## Crystals that contain oxygen and their band gaps

For 9 crystals that contain oxygen, the band gaps were calculated with LAK. The program used was VASP. The table below shows the results. Before these calculations, the structures had been relaxed with PBEsol, which is a different method. Unlike the other columns, the mean atomic mass is fixed by the formula and needs no calculation.

| crystal | mean atomic mass (u) | band gap (eV) |
|---|---|---|
| ScAlMgO4 (R3m) | 22.9 | 5.3 |
| HfSiO4 (I-4m2) | 45.1 | 4.7 |
| CaAgPO4 (Cmcm) | 34.7 | 2.7 |
| Sr4S3O (Pm-3m) | 57.8 | 2.6 |
| KNaTaNbO6 (Pmmm) | 43.2 | 2.5 |
| Ba4Zr2SnPbO12 (I4/mmm) | 62.5 | 1.9 |
| AuSbO2 (P3m1) | 87.7 | 1.8 |
| TaNbO4 (Cmmm) | 56.3 | 0.0 |
| HfTiNO (R3m) | 64.1 | 0.0 |

The table shows a tendency for the band gap to decrease as the mean atomic mass increases. Some crystals do not fit this tendency. Ba4Zr2SnPbO12 and TaNbO4 do not follow this tendency. Ba4Zr2SnPbO12 has the higher mean atomic mass (62.5 u against 56.3 u), but its band gap is larger (1.9 eV against 0.0 eV).